For 11 crystals that contain chlorine I computed the mean nearest-neighbour distance, band gap and formation energy with PBEsol in VASP. The table gives the results.

| crystal | mean nearest-neighbour distance (Å) | band gap (eV) | formation energy (eV/atom) |
|---|---|---|---|
| Tl2GeSnCl6 (P4/mmm) | 2.8066 | 0.0 | -0.9036 |
| CaMgCl4 (P4/mmm) | 2.7722 | 3.2 | -2.0085 |
| Cu4I3Cl (Cm) | 2.4447 | 0.8 | -0.2922 |
| Cu2BrCl (Amm2) | 2.5075 | 0.0 | -0.2150 |
| Cs2Pb2Br5Cl (I4/mmm) | 3.1302 | 1.5 | -1.4269 |
| Cs2CdSnBr3Cl3 (Pmmm) | 2.9180 | 0.0 | -1.4296 |
| Cs4NiAs2Cl12 (R-3m) | 2.5961 | 0.8 | -1.3403 |
| Cs2SnPbBr3Cl3 (Cmmm) | 3.0495 | 0.7 | -1.4409 |
| Cs4TiGeCl12 (R-3m) | 2.6104 | 2.3 | -1.7071 |
| LiAg2Cl6 (P321) | 2.4176 | 0.0 | -0.6020 |
| Cs2NaLaBr2Cl4 (I4/mmm) | 2.9763 | 4.7 | -2.1167 |

The band gap and the formation energy tend to run against each other: a larger band gap mostly comes with a lower formation energy. An exception to this tendency: Cu4I3Cl has a band gap of 0.8 eV, above the 0.0 eV of Cs2CdSnBr3Cl3, but its formation energy (-0.2922 eV/atom) is higher than that of Cs2CdSnBr3Cl3 (-1.4296 eV/atom). Cs2Pb2Br5Cl likewise does not follow the tendency when compared with Cs2SnPbBr3Cl3. Its band gap is larger (1.5 eV versus 0.7 eV), but its formation energy is higher (-1.4269 eV/atom versus -1.4409 eV/atom). The formation energy ranges from -2.1167 eV/atom for Cs2NaLaBr2Cl4 to -0.2150 eV/atom for Cu2BrCl. Averaged over the 6 crystals that contain caesium, the formation energy is -1.5769 eV/atom, against -0.8043 eV/atom for the rest.